Below are 10 crystals that contain beryllium, each with its effective electron mass, mean nearest-neighbour distance and band gap as calculated with r2SCAN+rVV10 in the unnamed plane-wave code.

```
crystal             electron mass (mₑ)  mean nearest-neighbour distance (Å)  band gap (eV)
BeSO4 (F-43m)                     0.69                                 1.48           6.57
La2BeSb2S (P-6m2)                 0.54                                 2.70           0.40
La2BeSb2Te (P-6m2)                0.56                                 2.75           0.84
Mg3BeC8 (Immm)                    0.41                                 1.52           2.65
ZnBe3Te2SeS (Cm)                  0.32                                 2.27           1.90
Be3CdO4 (I-42m)                   0.39                                 1.73           3.64
ZnBe3Se3S (R3m)                   0.39                                 2.20           2.98
Be4Se3O (P-43m)                   0.39                                 1.94           2.00
MgBe3C8 (Immm)                    0.35                                 1.46           2.10
MgBe3O4 (I-42m)                   0.48                                 1.69           6.68
```

MgBe3C8 marks the lower end of the mean nearest-neighbour distance values with 1.46 Å, and La2BeSb2Te the upper end with 2.75 Å. A larger mean nearest-neighbour distance tends to go with a smaller band gap in this table. Be3CdO4 departs from this tendency: its mean nearest-neighbour distance is larger than that of MgBe3C8 (1.73 Å against 1.46 Å), yet its band gap is larger (3.64 eV against 2.10 eV). For BeSO4 and MgBe3C8, the band gap differs clearly (6.57 eV and 2.10 eV), although the mean nearest-neighbour distance is nearly the same (1.48 Å and 1.46 Å).